## Mean nearest-neighbour distance, density and formation energy for a set of crystals that contain selenium

The table lists the mean nearest-neighbour distance, density and formation energy of 9 crystals that contain selenium, calculated with rev-vdW-DF2 in VASP. Mean atomic masses were computed from the formula of each crystal and are not results of the calculations.

```json
[
  {"crystal": "W2TeSe2S", "structure": "P3m1", "mean nearest-neighbour distance (Å)": 2.5407, "density (g/cm³)": 9.0, "formation energy (eV/atom)": -0.49, "mean atomic mass (u)": 114},
  {"crystal": "WPbSe2S2", "structure": "P2/m", "mean nearest-neighbour distance (Å)": 2.5248, "density (g/cm³)": 7.4, "formation energy (eV/atom)": -0.36, "mean atomic mass (u)": 102},
  {"crystal": "NaAuSe", "structure": "P4/nmm", "mean nearest-neighbour distance (Å)": 2.8144, "density (g/cm³)": 7.1, "formation energy (eV/atom)": -0.29, "mean atomic mass (u)": 100},
  {"crystal": "ZnHgSeS", "structure": "R3m", "mean nearest-neighbour distance (Å)": 2.4298, "density (g/cm³)": 6.3, "formation energy (eV/atom)": -0.45, "mean atomic mass (u)": 94},
  {"crystal": "Cd4Se3S", "structure": "Pmm2", "mean nearest-neighbour distance (Å)": 2.7401, "density (g/cm³)": 6.1, "formation energy (eV/atom)": -0.41, "mean atomic mass (u)": 90},
  {"crystal": "CuGeSb2Se5", "structure": "P3m1", "mean nearest-neighbour distance (Å)": 2.7397, "density (g/cm³)": 6.1, "formation energy (eV/atom)": -0.21, "mean atomic mass (u)": 86},
  {"crystal": "Nb2W2SeS7", "structure": "P3m1", "mean nearest-neighbour distance (Å)": 2.4562, "density (g/cm³)": 6.3, "formation energy (eV/atom)": -1.02, "mean atomic mass (u)": 71},
  {"crystal": "Ge4Se3S", "structure": "P-1", "mean nearest-neighbour distance (Å)": 2.5282, "density (g/cm³)": 5.1, "formation energy (eV/atom)": -0.28, "mean atomic mass (u)": 70},
  {"crystal": "Ga4TeSeS2", "structure": "Cm", "mean nearest-neighbour distance (Å)": 2.4491, "density (g/cm³)": 4.6, "formation energy (eV/atom)": -0.55, "mean atomic mass (u)": 69}
]
```

The density tends to increase with the mean atomic mass: crystals whose mean atomic mass is higher mostly have a higher density. An exception is Cd4Se3S: its mean atomic mass is higher than that of Nb2W2SeS7 (90 u against 71 u), yet its density is lower (6.1 g/cm³ against 6.3 g/cm³). A mean density of 7.6 g/cm³ is found for the 3 crystals that contain tungsten, and one of 5.9 g/cm³ for the rest.